LDA calculations in CP2K give the maximum atomic spin moments shown below for 9 crystals of space group P6_3/mmc. Structures were relaxed beforehand with PBE. Mean atomic masses come directly from the formulas, not from the calculations.

\begin{tabular}{lrr}
\hline
crystal & max. spin moment of an atom (μB) & mean atomic mass (u) \\
\hline
YMnO3 & 3.926 & 38.37 \\
FeSi & 1.786 & 41.97 \\
GaInCu2O5 & 0.000 & 43.51 \\
LaCrO3 & 3.104 & 47.78 \\
V3Ga & 0.000 & 55.64 \\
CsNiCl3 & 1.391 & 59.59 \\
CsCoCl3 & 2.479 & 59.64 \\
MnNiGe & 3.255 & 62.09 \\
Mn3Sn & 2.040 & 70.88 \\
\hline
\end{tabular}

Here the maximum atomic spin moment and the mean atomic mass are not clearly related. Crystals that contain manganese (3 in all) average 3.074 μB in maximum atomic spin moment, against 1.460 μB for the remaining ones.